**Crystals that contain germanium: formation energy, density and mean nearest-neighbour distance**

The table lists the formation energy, density and mean nearest-neighbour distance of 10 crystals that contain germanium, calculated with MACE-MPA-0+D3(BJ) in MACE 0.3.16. Unlike the other columns, the mean atomic mass is not calculated but taken from the formula.

| crystal | structure | formation energy (eV/atom) | density (g/cm³) | mean atomic mass (u) | mean nearest-neighbour distance (Å) |
|---|---|---|---|---|---|
| SiGeO4 | Pmmm | -2.3616 | 5.22 | 27.45 | 1.82 |
| MgAg2GeS4 | Ama2 | -0.5859 | 4.16 | 55.11 | 2.32 |
| SiGeO4 | Ima2 | -2.3309 | 2.20 | 27.45 | 1.66 |
| GeO2 | P6_222 | -1.7476 | 3.51 | 34.88 | 1.75 |
| Si2GeSnO8 | P2/m | -2.3217 | 5.54 | 31.29 | 1.83 |
| Hf2GeO6 | C222 | -2.8515 | 4.42 | 58.40 | 1.83 |
| HfSi4GeO12 | C2 | -2.8632 | 3.67 | 30.86 | 1.65 |
| CdGeI4 | Pm | -0.7842 | 5.42 | 115.44 | 2.99 |
| HfSi2GeO8 | C2 | -2.7762 | 3.77 | 36.27 | 1.67 |
| Zr2SiGeO8 | I-4 | -3.0297 | 5.47 | 34.26 | 1.80 |

On the whole, the mean nearest-neighbour distance is larger where the density is higher. The tendency does not hold for Zr2SiGeO8 and MgAg2GeS4: Zr2SiGeO8 has the higher density, 5.47 g/cm³ against 4.16 g/cm³, but a smaller mean nearest-neighbour distance, 1.80 Å against 2.32 Å. Likewise, Si2GeSnO8 does not fit the pattern when set beside CdGeI4. Its density is higher (5.54 g/cm³ against 5.42 g/cm³), yet the mean nearest-neighbour distance of Si2GeSnO8 is smaller than that of CdGeI4, 1.83 Å against 2.99 Å.